Here we have 14 crystals of space group R-3c, and for each one the table lists the elastic constant C33, lattice parameter c, mean nearest-neighbour distance and elastic constant C44, all calculated with PBE in VASP 6.6.1.

```
crystal	C33 (GPa)	c (Å)	mean nearest-neighbour distance (Å)	C44 (GPa)
Al2O3	453.6	13.1195	1.874	131.6
AlBO3	316.1	13.9047	1.499	104.8
LaAlO3	378.0	13.1867	2.036	92.1
GaBO3	252.1	14.4307	1.514	77.0
LiBiO3	155.7	14.4596	1.969	75.4
MgOsO3	181.8	12.8857	1.981	74.6
AlF3	165.1	12.6123	1.822	68.8
LaGaO3	279.4	13.4636	2.087	64.9
Y2O3	174.4	15.1876	2.244	64.2
NbCuO3	264.5	14.3893	1.999	63.0
Sr3CaPtO6	214.9	11.6117	2.232	58.2
In2O3	197.8	14.7683	2.158	56.2
AlH3	112.8	11.8328	1.723	51.0
AlCl3	99.4	16.0697	2.360	38.2
```

As a rough rule in this table, a higher elastic constant C33 goes along with a higher elastic constant C44, with some exceptions. Take NbCuO3 and LiBiO3, though. The elastic constant C33 of NbCuO3 is higher, 264.5 GPa to 155.7 GPa, but its elastic constant C44, at 63.0 GPa, is lower than the 75.4 GPa of LiBiO3. The 11 crystals that contain oxygen have a mean elastic constant C33 of 260.8 GPa, and the rest a mean of 125.8 GPa.